Calculations with rVV10 in VASP supplied the band gaps shown below for 8 crystals of space group P-4m2. All structures used here had first been relaxed with PBE. The column of mean atomic mass is fixed by the formula of each crystal and is not a computed result.

| crystal | mean atomic mass (u) | band gap (eV) |
|---|---|---|
| LuNbO4 | 55.31 | 1.79 |
| VSiC2 | 25.76 | 0.00 |
| LaNbO4 | 49.30 | 1.34 |
| NbAlO4 | 30.65 | 2.17 |
| TiSiC2 | 24.99 | 0.42 |
| WSiC2 | 58.99 | 0.00 |
| TaSiC2 | 58.26 | 0.00 |
| NbSiC2 | 36.25 | 0.00 |

Among the entries, 3 crystals contain oxygen. Their mean band gap is 1.77 eV, while that of the others is 0.08 eV. Sorting the crystals by band gap leaves the mean atomic mass without any clear pattern.